**Crystals that contain caesium, shear modulus and volume per atom**

The table lists shear modulus and volume per atom for 6 crystals that contain caesium, all computed with r2SCAN+rVV10 in the unnamed code.

```
crystal,structure,shear modulus (GPa),volume per atom (Å³)
Cs4AgAu3O4,Fmm2,10.8,26.08
Cs2AgAuO2,Fmmm,10.4,26.15
Cs4Ag3AuO4,Fmm2,10.1,26.16
Cs2TiBr3Cl3,R3m,8.3,31.35
CsAuO,I4/mmm,11.2,26.04
CsAgO,I4/mmm,9.8,26.21
```

Cs2TiBr3Cl3 tops the table in volume per atom with 31.35 Å³, while CsAuO sits at the bottom with 26.04 Å³. Order the table by the volume per atom and the shear modulus runs in strictly reverse order, for all entries.